For 9 crystals of space group P-31c, we calculated the maximum atomic spin moment, formation energy and lattice parameter a with PBE+U in VASP 6.6.1, and the results are gathered in the table below. The mean atomic mass is simply worked out from the formula, so it is not a result of the calculations.

| crystal | mean atomic mass (u) | max. spin moment of an atom (μB) | formation energy (eV/atom) | a (Å) |
|---|---|---|---|---|
| LiFePbF6 | 42.66 | 4.4 | -2.83 | 5.307 |
| BaMnCuF6 | 41.09 | 4.6 | -2.99 | 5.566 |
| CaVCuF6 | 29.84 | 2.0 | -3.08 | 5.438 |
| CaMnCuF6 | 30.28 | 4.6 | -2.98 | 5.433 |
| SrMnCuF6 | 35.57 | 4.6 | -2.98 | 5.509 |
| SrVTlF6 | 50.77 | 1.9 | -3.27 | 6.156 |
| LiVPbF6 | 42.12 | 1.9 | -3.07 | 5.342 |
| GdCrTeO6 | 48.09 | 6.8 | -2.52 | 5.206 |
| MnCdCuF6 | 38.32 | 4.6 | -2.39 | 5.454 |

- The highest formation energy in the table belongs to MnCdCuF6 (-2.39 eV/atom). The lowest formation energy belongs to SrVTlF6 (-3.27 eV/atom).
- There is a general tendency for the formation energy to be higher in crystals whose maximum atomic spin moment is larger.
- Compare BaMnCuF6 with LiFePbF6. Although the maximum atomic spin moment of BaMnCuF6 (4.6 μB) is larger than that of LiFePbF6 (4.4 μB), the formation energy of BaMnCuF6 (-2.99 eV/atom) is lower than that of LiFePbF6 (-2.83 eV/atom).
- The mean formation energy is -3.14 eV/atom among the 3 crystals that contain vanadium and -2.78 eV/atom among the rest.

A word of caution: such calculations say nothing about whether all of these crystals can be made, and some of them exist only on paper.